**Values of band gap and Young's modulus in crystals of four elements**

For 8 crystals of four elements, the table reports the band gap and Young's modulus as calculated with PBE in the unnamed plane-wave code.

```
crystal,band gap (eV),Young's modulus (GPa)
BaCaCd4Sb4 (P2/m),0.000,45.53
Al2SnPbO6 (P4/mmm),0.000,72.45
Ga4Sb2AsP (Pm),0.000,85.24
AlWMo2N4 (Cm),0.000,152.99
HfGe2SnO8 (Cm),2.145,161.60
LaSc2GaO6 (R3),4.296,167.34
MgZn2Si3N6 (P31m),0.929,226.13
ScAlIn2N4 (P2/m),0.756,267.75
```

Among the crystals that contain oxygen, 3 in number, the band gap averages 2.147 eV. Among the rest it averages 0.337 eV. The table shows a tendency for the Young's modulus to be higher when the band gap is larger. Compared with ScAlIn2N4, HfGe2SnO8 has a larger band gap (2.145 eV against 0.756 eV) and still a Young's modulus that is lower (161.60 GPa against 267.75 GPa).